Computed maximum atomic orbital moment and net spin moment per atom for crystals of three elements

For 7 crystals of three elements, the maximum atomic orbital moment and net spin moment per atom were calculated with PBEsol+SOC in VASP 6.6.1 and are given in the table. Structure relaxation had been done separately with PBEsol.

```
crystal	structure	max. orbital moment of an atom (μB)	net moment per atom (μB)
CsMnSb	P4/nmm	0.046	0.000
FeCo3Si2	C2/m	0.061	0.687
TiCrO3	R3c	0.031	0.000
GdInO3	P3m1	0.017	1.391
Ga2CoNi	P4/mmm	0.015	0.039
Co2NiAg	P4/mmm	0.103	0.994
DyGa5Co	P4/mmm	2.487	0.637
```

Within this table, the maximum atomic orbital moment cannot be read from the net spin moment per atom. The largest maximum atomic orbital moment in the table belongs to DyGa5Co, at 2.487 μB, and the smallest to Ga2CoNi, at 0.015 μB.